**Ionisation energy and minimum direct gap of single layers**

For 13 single layers, I computed the ionisation energy and minimum direct gap with VASP at the HSE06 level, and the results are collected in the following table. All structures had first been relaxed using PBEsol.

<table>
<tr><th>crystal</th><th>ionisation energy (eV)</th><th>minimum direct gap (eV)</th></tr>
<tr><td>LuCl3</td><td>9.36</td><td>6.86</td></tr>
<tr><td>LaCl3</td><td>9.21</td><td>6.74</td></tr>
<tr><td>CaCdCl4</td><td>8.95</td><td>5.73</td></tr>
<tr><td>InClO</td><td>8.70</td><td>4.52</td></tr>
<tr><td>BiCl3</td><td>8.41</td><td>4.38</td></tr>
<tr><td>PbI2</td><td>6.83</td><td>3.65</td></tr>
<tr><td>Li4I2O</td><td>6.69</td><td>5.65</td></tr>
<tr><td>GeO</td><td>6.24</td><td>3.37</td></tr>
<tr><td>BiAsTeSe2</td><td>5.85</td><td>1.44</td></tr>
<tr><td>HfSe3</td><td>5.68</td><td>1.38</td></tr>
<tr><td>PbTiO3</td><td>5.50</td><td>4.53</td></tr>
<tr><td>ZnH2O2</td><td>5.12</td><td>3.79</td></tr>
<tr><td>PbS</td><td>4.65</td><td>2.18</td></tr>
</table>

At 9.36 eV, the ionisation energy of LuCl3 is the highest in the set. The lowest ionisation energy belongs to PbS, with 4.65 eV. Crystals with a larger minimum direct gap mostly have a higher ionisation energy as well. The tendency does not hold for PbTiO3 and PbI2. The minimum direct gap is 4.53 eV for PbTiO3 and 3.65 eV for PbI2, so it is larger for PbTiO3, whereas the ionisation energy of PbTiO3 (5.50 eV) is lower than that of PbI2 (6.83 eV). Another case I found runs against the trend as well. For ZnH2O2 the minimum direct gap is 3.79 eV and for BiAsTeSe2 it is 1.44 eV, so ZnH2O2 has the larger minimum direct gap. Even so, the ionisation energy of ZnH2O2, 5.12 eV, is lower than that of BiAsTeSe2, 5.85 eV.